## Calculated values of volume per atom and formation energy across crystals that contain zirconium

Using HSE06 as implemented in the unnamed code, we computed the volume per atom and formation energy of 13 crystals that contain zirconium. The table below summarizes these values.

| crystal | structure | volume per atom (Å³) | formation energy (eV/atom) |
|---|---|---|---|
| ZrHfTiN3 | Imm2 | 11.01 | -1.7760 |
| ZrHfPb4 | P-1 | 25.02 | -0.0384 |
| Zr3Mn3Ir3Si2Ge | Imm2 | 14.43 | -0.3617 |
| ZrNiO3 | R-3 | 11.38 | -2.6430 |
| Zr3Al3Ag2Pd | P-62m | 18.30 | -0.5010 |
| ZrHfV4 | Cm | 16.33 | 0.0637 |
| Zr3AlN | Cmcm | 17.33 | -1.0909 |
| Zr2TiSiO8 | Cmm2 | 10.79 | -3.1586 |
| Zr3Sn | Pm-3n | 22.25 | -0.3795 |
| ZrHfTiAlN | Pmma | 15.91 | -1.0374 |
| ZrTiMoN3 | Imm2 | 10.33 | -1.2648 |
| ZrTiVN3 | Imm2 | 9.97 | -1.5078 |
| MgZrTiO5 | Cmc2_1 | 12.33 | -3.2478 |

The volume per atom ranges from 9.97 Å³ for ZrTiVN3 up to 25.02 Å³ for ZrHfPb4. The formation energy and the volume per atom largely move together, so a higher formation energy mostly comes with a larger volume per atom. An exception is ZrTiMoN3: its formation energy is higher than that of MgZrTiO5 (-1.2648 eV/atom against -3.2478 eV/atom), yet its volume per atom is smaller (10.33 Å³ against 12.33 Å³). The same kind of exception also appears for Zr3Mn3Ir3Si2Ge and Zr3AlN, where the higher formation energy belongs to Zr3Mn3Ir3Si2Ge (-0.3617 eV/atom against -1.0909 eV/atom) and yet the volume per atom of Zr3Mn3Ir3Si2Ge is smaller, at 14.43 Å³ compared with 17.33 Å³ for Zr3AlN. For the 6 crystals that contain titanium, the mean volume per atom comes to 11.72 Å³, against 17.86 Å³ for all others.